**Oxygen vacancies, defect formation energy and gap between filled and empty levels**

Table of defect formation energy and gap between filled and empty levels for 8 oxygen vacancies. The calculations were done in VASP with LDA.

```
crystal     crystal structure                                               defect  defect formation energy (eV)  gap between filled and empty levels (eV)
GeO2                   P3_221                          O vacancy, cell of 26 atoms                           0.6                                      3.36
Ba2CaWO6                 I4/m            O vacancy (4-fold site), cell of 29 atoms                           6.6                                      0.00
SiO2                    I-42d                          O vacancy, cell of 23 atoms                           5.5                                      5.31
MgSiO3                    R-3                          O vacancy, cell of 39 atoms                           7.2                                      3.94
ZnBe5O6                    Cm            O vacancy (site 1 of 6), cell of 35 atoms                           8.2                                      2.97
K2TaNbO6               P4/mmm  O vacancy (next to 1 Nb and 1 Ta), cell of 29 atoms                           6.1                                      0.00
BaTiO3       cubic perovskite                          O vacancy, cell of 39 atoms                           5.6                                      0.00
Zn2Al3GaO8                 Cm            O vacancy (site 4 of 8), cell of 27 atoms                           4.1                                      2.25
```

The defect formation energy of the O vacancy in ZnBe5O6 is highest in the table at 8.2 eV, while that of the O vacancy in GeO2 is lowest at 0.6 eV. Sorting by gap between filled and empty levels leaves the defect formation energy column without any clear trend.

All defects here are neutral. Their energies refer to atoms exchanged with the pure elements.